This section records the entropy at 298 K and density calculated for 6 crystals that contain scandium. All values came from PBEsol calculations carried out in VASP 6.6.1.

| crystal | structure | entropy at 298 K (J/(K·mol of atoms)) | density (g/cm³) |
|---|---|---|---|
| Sc2TiB6 | R-3m | 10 | 4.0 |
| ScZr2B6 | R-3m | 11 | 5.4 |
| ScAl2Ni3 | P-3m1 | 28 | 5.9 |
| YScTa2O8 | P2 | 19 | 7.1 |
| ScPdSb | half-Heusler | 34 | 7.3 |
| ScTi3Ru4 | Im-3m | 27 | 8.5 |

A higher density was usually found in the crystals whose entropy at 298 K was higher. This tendency did not hold for ScAl2Ni3 and YScTa2O8. Although ScAl2Ni3 had the higher entropy at 298 K (28 J/(K·mol of atoms) against 19 J/(K·mol of atoms)), its density of 5.9 g/cm³ was lower than the 7.1 g/cm³ of YScTa2O8. No crystal in the table exceeded ScTi3Ru4 in density (8.5 g/cm³), and none fell below Sc2TiB6 (4.0 g/cm³).